## Young's modulus and maximum zone-centre phonon frequency without LO shift for a set of crystals of space group Immm

Given: the Young's modulus and maximum zone-centre phonon frequency without LO shift of 6 crystals of space group Immm, as calculated with PET-OMat-S+D3(BJ) in UPET.

```
crystal   Young's modulus (GPa)  max. phonon at Γ, no LO shift (cm⁻¹)
Sc3Al2N5                  387.4                                 712.2
Sc4InN5                   337.1                                 628.5
GaIn2N3                   262.8                                 535.0
Y2InN3                    236.3                                 514.8
K3Na2Cl5                   29.0                                 207.7
Cs3BrCl2                   15.7                                 114.8
```

The Young's modulus ranges from 15.7 GPa for Cs3BrCl2 to 387.4 GPa for Sc3Al2N5. Every crystal holds the same place whether sorted by maximum zone-centre phonon frequency without LO shift or by Young's modulus. The 3 crystals that contain indium have a mean Young's modulus of 278.7 GPa, the others one of 144.0 GPa.